## Crystals of space group Pmc2_1 that contain nitrogen: volume per atom and lattice parameter c

Shown below are 10 crystals of space group Pmc2_1 that contain nitrogen with their volume per atom and lattice parameter c. All values were calculated with MACE-MPA-0 using MACE 0.3.16.

| crystal | volume per atom (Å³) | c (Å) |
|---|---|---|
| GaAl3N4 | 10.9 | 5.10 |
| Ga3AlN4 | 11.4 | 5.21 |
| InAlN2 | 13.0 | 5.43 |
| Al2PN | 14.9 | 5.65 |
| MgAlNO | 11.3 | 4.93 |
| ZnAlNO | 11.3 | 5.16 |
| Ta2NbN3 | 11.4 | 5.14 |
| AlBN2 | 8.1 | 4.56 |
| AlIn3N4 | 14.5 | 5.60 |
| ScBN2 | 9.9 | 4.50 |

- The largest lattice parameter c in the table belongs to Al2PN (5.65 Å), the smallest to ScBN2 (4.50 Å).
- There is a tendency for a larger volume per atom to go with a larger lattice parameter c.
- MgAlNO and GaAl3N4 go against this tendency. The volume per atom of MgAlNO is larger (11.3 Å³ against 10.9 Å³), while its lattice parameter c is smaller: 4.93 Å against 5.10 Å.